The table lists effective hole mass, lattice parameter a and minimum optical phonon frequency for 6 crystals of space group I4/m. All values were calculated with PBE in the unnamed plane-wave code.

```
crystal,hole mass (mₑ),a (Å),min. optical phonon at Γ (cm⁻¹)
B2Te5,0.3,7.981,77.8
Sr2TaSbO6,0.4,5.875,-126.8
TaSn2SbO6,0.4,5.870,-185.6
In2Te5,0.5,8.313,41.1
ZrTiPb2O6,0.7,5.726,-90.8
MgCd2WO6,3.7,5.565,-168.0
```

On the whole, the minimum optical phonon frequency follows the lattice parameter a upward. Sr2TaSbO6 and ZrTiPb2O6 go against the tendency. The lattice parameter a is larger for Sr2TaSbO6, at 5.875 Å against 5.726 Å. Its minimum optical phonon frequency is still lower, at −126.8 cm⁻¹ against −90.8 cm⁻¹. Of all entries, B2Te5 has the highest minimum optical phonon frequency (77.8 cm⁻¹). TaSn2SbO6 has the lowest (−185.6 cm⁻¹). Negative frequencies in the phonon table stand for imaginary frequencies. An imaginary frequency means the structure is not stable in this form.